This table lists the density of states near the Fermi level and maximum atomic spin moment of 8 crystals of two elements, as calculated with PBE+SOC in Elk 10.4.9. Structures used here come from an earlier relaxation with PBEsol. The mean atomic mass is not a calculated result but follows from the formula.

\begin{tabular}{lrrr}
\hline
crystal & DOS within 0.2 eV of the Fermi level (states/eV per atom) & mean atomic mass (u) & max. spin moment of an atom (μB) \\
\hline
CuRh (WC type) & 1.454 & 83.23 & 0.00 \\
TiSi2 (fluorite) & 1.117 & 34.68 & 0.00 \\
CoCu (WC type) & 1.011 & 61.24 & 1.61 \\
MnAl (CsCl type) & 1.002 & 40.96 & 1.81 \\
MnNi (CsCl type) & 0.739 & 56.82 & 3.39 \\
MnS (rock salt) & 0.614 & 43.50 & 3.90 \\
MnAu (CsCl type) & 0.612 & 125.95 & 3.76 \\
MnZn (CsCl type) & 0.488 & 60.16 & 2.76 \\
\hline
\end{tabular}

Where the density of states near the Fermi level is higher, the maximum atomic spin moment tends to be smaller. Against the tendency, MnS has a higher density of states near the Fermi level than MnZn (0.614 states/eV per atom against 0.488 states/eV per atom) and still a maximum atomic spin moment that is larger, 3.90 μB against 2.76 μB. Maximum atomic spin moment averages 3.12 μB among the 5 crystals that contain manganese and 0.54 μB among the others.